Density, elastic constant C13 and elastic constant C33 of crystals that contain lithium

This record gives calculated density, elastic constant C13 and elastic constant C33 for 9 crystals that contain lithium. The calculations were run in SIESTA with PBE.

| crystal | structure | density (g/cm³) | C13 (GPa) | C33 (GPa) |
|---|---|---|---|---|
| Li6CS | P-6m2 | 1.4 | 6.14 | 92.1 |
| BaLi5 | P6/mmm | 1.7 | 8.44 | 17.4 |
| Li6TeC | P-6m2 | 2.4 | 1.31 | 76.5 |
| Li3As | P6_3/mmc | 2.4 | 3.77 | 83.5 |
| Ca4Li2CdAg | R-3m | 2.9 | 14.95 | 50.3 |
| Li2La | P6/mmm | 3.2 | 11.25 | 41.6 |
| SrLi2Ga2 | I4/mmm | 3.6 | 18.29 | 59.1 |
| Li2Ag | R3m | 3.8 | 14.32 | 56.4 |
| LiRuN | P6_3mc | 5.3 | 37.21 | 83.6 |

A higher density mostly went together with a higher elastic constant C13. Against the tendency, Li6TeC shows a higher density than Li6CS (2.4 g/cm³ vs. 1.4 g/cm³), while its elastic constant C13 is lower (1.31 GPa vs. 6.14 GPa). The upper end of the density range was 5.3 g/cm³, for LiRuN. The lower end was 1.4 g/cm³, for Li6CS.